### The minimum direct gaps of crystals that contain aluminium from calculation

For 14 crystals that contain aluminium, the minimum direct gaps given below were calculated with r2SCAN in GPAW. The calculations rest on structures relaxed earlier with PBE. The mean atomic mass is independent of the calculations, being determined by the formula.

| crystal | structure | minimum direct gap (eV) | mean atomic mass (u) |
|---|---|---|---|
| LuAlO3 | P3m1 | 3.013 | 50 |
| LiAlTe2 | R-3m | 0.985 | 72 |
| ScAlInBiO6 | R3 | 3.565 | 49 |
| Y2AlGaN4 | Pmm2 | 1.601 | 41 |
| MgAl2SiO6 | P-6m2 | 1.982 | 20 |
| YScAl2O6 | P-3m1 | 4.837 | 28 |
| Al4BiSb3 | P-4m2 | 1.292 | 85 |
| TaMnAlRh | F-43m | 0.653 | 91 |
| La2ScAlO6 | P4/mmm | 3.478 | 45 |
| TaAlO4 | Pbcn | 3.833 | 45 |
| Al4Sb3As | Amm2 | 0.815 | 69 |
| ScAlCu2O4 | P2/m | 2.360 | 33 |
| Y2AlInN4 | P-4m2 | 1.221 | 47 |
| ScAl3N4 | P-43m | 4.189 | 23 |

The minimum direct gap ranges from 0.653 eV for TaMnAlRh to 4.837 eV for YScAl2O6. Crystals with a higher mean atomic mass tend to have a smaller minimum direct gap. TaAlO4 is an exception: its mean atomic mass is higher than that of MgAl2SiO6 (45 u against 20 u), yet its minimum direct gap is larger (3.833 eV against 1.982 eV). Of the crystals listed, 5 contain scandium. Their minimum direct gap averages 3.686 eV, that of the others 1.711 eV.